The following table gives minimum optical phonon frequency and elastic constant C13 for 8 crystals of space group P3m1 that contain aluminium. Each value is a calculated one. The method is PET-OMat-S, and the program is UPET.

```
crystal     min. optical phonon at Γ (cm⁻¹)  C13 (GPa)
Al3Ga3Sb5P                             30.6         23
Ta3NbAl8                               88.7         87
Al6PN5                                 90.7         96
AlGa2Sb3                               43.5         22
AlGa2As3                               54.7         28
Al3NiIrRu                             153.1        114
AlGa2PN2                               99.3         60
AlGa2P3                                73.3         36
```

- The minimum optical phonon frequency is highest for Al3NiIrRu, at 153.1 cm⁻¹. It is lowest for Al3Ga3Sb5P, at 30.6 cm⁻¹.
- The minimum optical phonon frequency and the elastic constant C13 tend to rise together. A higher minimum optical phonon frequency usually goes with a higher elastic constant C13.
- AlGa2Sb3 and Al3Ga3Sb5P go against this trend. AlGa2Sb3 has the higher minimum optical phonon frequency of the two, 43.5 cm⁻¹ against 30.6 cm⁻¹. Yet its elastic constant C13 is lower: 22 GPa against 23 GPa.